Data brief on crystals of space group P-3m1 that contain tellurium: shear modulus and lattice parameter a

I ran PBE+D3(BJ) calculations in the unnamed plane-wave code on 9 crystals of space group P-3m1 that contain tellurium, and the table below collects their shear modulus and lattice parameter a.

```
crystal   shear modulus (GPa)   a (Å)
Bi3Te2Se                   24  4.3568
Bi3Te2S                    22  4.3203
Ga4Te3Se                   17  4.0085
HfSnTe4                    14  3.9977
HfTiTe4                    26  3.7924
W2Te3Se                    43  3.4425
W2TeSe3                    44  3.3321
Mo2TeSe3                   40  3.3308
Re2TeSe3                   30  3.2705
```

The lattice parameter a is largest for Bi3Te2Se and smallest for Re2TeSe3, at 4.3568 Å and 3.2705 Å respectively. The lattice parameter a and the shear modulus tend to move in opposite directions in this table. I note an exception in Bi3Te2Se and HfSnTe4. The lattice parameter a is 4.3568 Å for Bi3Te2Se and 3.9977 Å for HfSnTe4, and the shear modulus is 24 GPa and 14 GPa, so the shear modulus of Bi3Te2Se is higher.